Here we look at 15 crystals of space group R3m. For each one, the elastic constant C12 and density were calculated with MACE-MPA-0, using MACE 0.3.16.

| crystal | C12 (GPa) | density (g/cm³) |
|---|---|---|
| B2PN | 125.60 | 3.08 |
| Co3PtRh | 153.63 | 12.18 |
| SrTiNi2Sb2 | 53.31 | 6.33 |
| Li4HgRh2Pb | 50.37 | 8.17 |
| CoAgSO | 74.21 | 6.63 |
| SrAlInO4 | 97.11 | 5.02 |
| Zn4PbSeS4 | 38.85 | 4.79 |
| Zr2Ti2MoC5 | 138.56 | 6.30 |
| Cd2AgAuSb2 | 56.22 | 8.67 |
| Al4BiAs3O12 | 103.59 | 5.10 |
| AlB3P2N2 | 161.85 | 3.14 |
| Si6GeSn | 52.05 | 3.33 |
| Cs4ZnAsP | 7.41 | 3.71 |
| Li4In2CoAu | 34.49 | 6.53 |
| BSbN2 | 186.98 | 6.18 |

The elastic constant C12 ranges from 7.41 GPa for Cs4ZnAsP up to 186.98 GPa for BSbN2. There is no clear link between the elastic constant C12 and the density among these crystals. Among the crystals in the table, 3 contain boron. Their mean elastic constant C12 is 158.14 GPa, whereas the mean for the others is 71.65 GPa.